# Crystals of space group P3m1 that contain iodine: elastic constant C33, formation energy, elastic constant C12 and elastic constant C11

The table lists the elastic constant C33, formation energy, elastic constant C12 and elastic constant C11 of 10 crystals of space group P3m1 that contain iodine, calculated with PET-OMat-S+D3(BJ) in UPET 0.3.1.

```json
[
  {"crystal": "HgPbI4", "C33 (GPa)": 20, "formation energy (eV/atom)": -0.726, "C12 (GPa)": 20.24, "C11 (GPa)": 20.5},
  {"crystal": "CdPbI4", "C33 (GPa)": 21, "formation energy (eV/atom)": -0.896, "C12 (GPa)": 11.88, "C11 (GPa)": 28.4},
  {"crystal": "ZnPbI4", "C33 (GPa)": 23, "formation energy (eV/atom)": -0.820, "C12 (GPa)": 19.74, "C11 (GPa)": 29.0},
  {"crystal": "LuCuSbI", "C33 (GPa)": 47, "formation energy (eV/atom)": -0.328, "C12 (GPa)": 36.39, "C11 (GPa)": 39.0},
  {"crystal": "LuCuBiI", "C33 (GPa)": 35, "formation energy (eV/atom)": -0.184, "C12 (GPa)": 36.77, "C11 (GPa)": 39.4},
  {"crystal": "Ca2BiI", "C33 (GPa)": 47, "formation energy (eV/atom)": -1.209, "C12 (GPa)": 15.87, "C11 (GPa)": 40.1},
  {"crystal": "Ca2SbI", "C33 (GPa)": 55, "formation energy (eV/atom)": -1.325, "C12 (GPa)": 17.29, "C11 (GPa)": 44.2},
  {"crystal": "LuCuAsI", "C33 (GPa)": 58, "formation energy (eV/atom)": -0.552, "C12 (GPa)": 52.36, "C11 (GPa)": 55.2},
  {"crystal": "Ca2PI", "C33 (GPa)": 72, "formation energy (eV/atom)": -1.498, "C12 (GPa)": 19.95, "C11 (GPa)": 59.7},
  {"crystal": "Be2AsI", "C33 (GPa)": 32, "formation energy (eV/atom)": -0.150, "C12 (GPa)": 47.96, "C11 (GPa)": 120.4}
]
```

At -0.150 eV/atom, Be2AsI showed the highest formation energy of the table. Ca2PI showed the lowest formation energy, at -1.498 eV/atom. Crystals with a higher elastic constant C12 mostly had a higher formation energy as well.

One exception was Ca2PI: its elastic constant C12 was higher than that of CdPbI4 (19.95 GPa against 11.88 GPa), yet its formation energy was lower (-1.498 eV/atom against -0.896 eV/atom). For LuCuAsI -0.552 eV/atom, LuCuSbI -0.328 eV/atom, LuCuBiI -0.184 eV/atom, in which one element moved down its group, the formation energy went up at every step. A similar elastic constant C12 did not mean a similar formation energy: HgPbI4 and Ca2PI had 20.24 GPa and 19.95 GPa, yet -0.726 eV/atom and -1.498 eV/atom.